The table lists density, lattice parameter a and bulk modulus for 11 crystals with the rock-salt structure that contain tellurium, all calculated with r2SCAN in VASP.

| crystal | density (g/cm³) | a (Å) | bulk modulus (GPa) |
|---|---|---|---|
| SrTe | 4.7 | 6.7118 | 35 |
| MgTe | 4.8 | 5.9447 | 51 |
| BaTe | 4.9 | 7.0869 | 30 |
| BeTe | 5.9 | 5.3693 | 69 |
| YTe | 6.1 | 6.1645 | 67 |
| CrTe | 6.3 | 5.7345 | 65 |
| GaTe | 6.5 | 5.8609 | 54 |
| EuTe | 6.6 | 6.5384 | 36 |
| InTe | 6.7 | 6.2302 | 46 |
| PdTe | 9.0 | 5.5707 | 103 |
| HgTe | 9.6 | 6.0939 | 54 |

There is a general tendency for a higher bulk modulus to come with a smaller lattice parameter a. Not every pair follows the tendency. The bulk modulus of YTe is higher than that of GaTe (67 GPa versus 54 GPa), while its lattice parameter a of 6.1645 Å is larger than the 5.8609 Å of GaTe. BaTe has the largest lattice parameter a of the set, 7.0869 Å, while the smallest lattice parameter a is that of BeTe, 5.3693 Å.